Table of maximum atomic spin moment, longitudinal speed of sound and effective electron mass for crystals that contain manganese

This table collects calculated maximum atomic spin moment, longitudinal speed of sound and effective electron mass for 10 crystals that contain manganese, obtained with r2SCAN in the unnamed code. Values of mean atomic mass follow from each formula and are not outputs of the calculations.

\begin{tabular}{lrrrrr}
\hline
crystal & structure & max. spin moment of an atom (μB) & longitudinal speed of sound (km/s) & mean atomic mass (u) & electron mass (mₑ) \\
\hline
MnGaInTe4 & I-4 & 4.52 & 3.06 & 107 & 0.677 \\
MnInAsSe & R3m & 4.49 & 4.12 & 81 & 0.045 \\
MnCoF6 & R-3 & 2.67 & 4.49 & 28 & 3.506 \\
MnNiF6 & R-3 & 2.65 & 4.78 & 28 & 4.178 \\
SrMnWO6 & P312 & 2.65 & 5.49 & 47 & 2.852 \\
SrMnTeO6 & P312 & 2.64 & 6.01 & 41 & 1.048 \\
SrMnSeO6 & P312 & 2.59 & 6.51 & 35 & 0.881 \\
MnZnF6 & Fm-3m & 2.57 & 6.52 & 29 & 0.986 \\
MgMnF6 & Fm-3m & 2.54 & 7.00 & 24 & 1.589 \\
SrMnSO6 & P312 & 2.59 & 7.16 & 30 & 1.318 \\
\hline
\end{tabular}

The maximum atomic spin moment generally runs against the longitudinal speed of sound: a higher longitudinal speed of sound mostly comes with a smaller maximum atomic spin moment. SrMnSO6 has a higher longitudinal speed of sound than MnZnF6 (7.16 km/s against 6.52 km/s), yet its maximum atomic spin moment is larger: 2.59 μB against 2.57 μB.

In the series SrMnSO6 7.16 km/s, SrMnSeO6 6.51 km/s, SrMnTeO6 6.01 km/s, one element moves down its group, and the longitudinal speed of sound falls at each step. A mean longitudinal speed of sound of 6.29 km/s holds for the 4 crystals that contain oxygen, and a mean of 5.00 km/s for all others. These calculations do not show whether all of these crystals can be made, and some exist only on paper.